This table lists the mean nearest-neighbour distance, minimum direct gap and density of 9 crystals of space group P4/mmm. All values were calculated with r2SCAN in GPAW.

| crystal | mean nearest-neighbour distance (Å) | minimum direct gap (eV) | density (g/cm³) |
|---|---|---|---|
| SrTiAl2O6 | 1.964 | 1.0 | 4.8 |
| BaTiAl2O6 | 1.987 | 1.0 | 5.4 |
| CaTiAl2O6 | 1.951 | 1.0 | 4.1 |
| MgTiAl2O6 | 1.940 | 1.1 | 3.9 |
| Mg2TeS | 2.797 | 1.9 | 3.9 |
| BaHfSO2 | 2.377 | 2.9 | 6.9 |
| BaSr2Zr3O9 | 2.243 | 4.1 | 5.6 |
| Na2IBr | 3.113 | 4.6 | 3.5 |
| Li2IBr | 2.882 | 5.3 | 3.8 |

Compare two groups. Group one: the 4 crystals that contain titanium, with a mean minimum direct gap of 1.0 eV. Group two: the rest, with 3.8 eV. A rough rule holds in this set. A larger mean nearest-neighbour distance tends to come with a larger minimum direct gap. Treat it as a tendency only. Here is a case that breaks the rule. SrTiAl2O6 has a mean nearest-neighbour distance of 1.964 Å, MgTiAl2O6 one of 1.940 Å. So the mean nearest-neighbour distance is larger for SrTiAl2O6. Its minimum direct gap is 1.0 eV, though, and that is smaller than 1.1 eV for MgTiAl2O6.